# Films with (010) faces: electron affinity, minimum direct gap and ionisation energy

The table lists electron affinity, minimum direct gap and ionisation energy for 15 films with (010) faces. All values were calculated with PBEsol in CP2K. Before these calculations, all structures had been relaxed with r2SCAN.

| crystal | crystal structure | film | electron affinity (eV) | minimum direct gap (eV) | ionisation energy (eV) |
|---|---|---|---|---|---|
| CsO(010) | Immm | 6.4 Å | 1.098 | 0.742 | 1.84 |
| YCN(010) | C2/m | 7.4 Å | 2.636 | 0.422 | 2.96 |
| YScN2(010) | C2/m | 9.9 Å | 2.608 | 0.699 | 3.20 |
| ScTaO4(010) | P-1 | 15.3 Å | 0.949 | 2.749 | 3.70 |
| Sc4InN5(010) | Immm | 4.5 Å | 2.996 | 1.003 | 3.97 |
| Ge2Sb2Te5(010) | Cm | 12.0 Å | 4.154 | 0.592 | 4.66 |
| Li5AlO4(010) | Pmmn | 6.4 Å | 1.700 | 3.170 | 4.86 |
| Al3SbPN(010) | Cm | 7.3 Å | 3.952 | 1.050 | 5.00 |
| Al2In3As3P2(010) | Cm | 6.2 Å | 4.682 | 0.804 | 5.25 |
| KSeCN(010) | Pbcm | 10.0 Å | 1.912 | 3.584 | 5.48 |
| RbK2Cl3(010) | Immm | 9.5 Å | 1.275 | 4.856 | 6.13 |
| LiHC2O2(010) | P-1 | 4.7 Å | 3.374 | 3.005 | 6.19 |
| TaVO5(010) | P2_1/m | 9.3 Å | 5.296 | 1.102 | 6.38 |
| TaNbO5(010) | P2_1/m | 3.8 Å | 4.140 | 2.786 | 6.82 |
| ZrHfO4(010) | Pc | 5.2 Å | 3.292 | 3.994 | 7.29 |

The highest ionisation energy in the table belongs to ZrHfO4(010), at 7.29 eV, and the lowest to CsO(010), at 1.84 eV. Crystals with a higher ionisation energy mostly have a larger minimum direct gap as well.

The trend does not hold for Al2In3As3P2(010) and ScTaO4(010). Although the ionisation energy of Al2In3As3P2(010) is higher (5.25 eV versus 3.70 eV), its minimum direct gap is smaller (0.804 eV versus 2.749 eV). Split by whether they contain scandium, the crystals differ in mean ionisation energy: 3.62 eV for those 3, 5.24 eV for the others. The ionisation energy barely separates RbK2Cl3(010) (6.13 eV) from LiHC2O2(010) (6.19 eV), whereas the minimum direct gap does: 4.856 eV against 3.005 eV.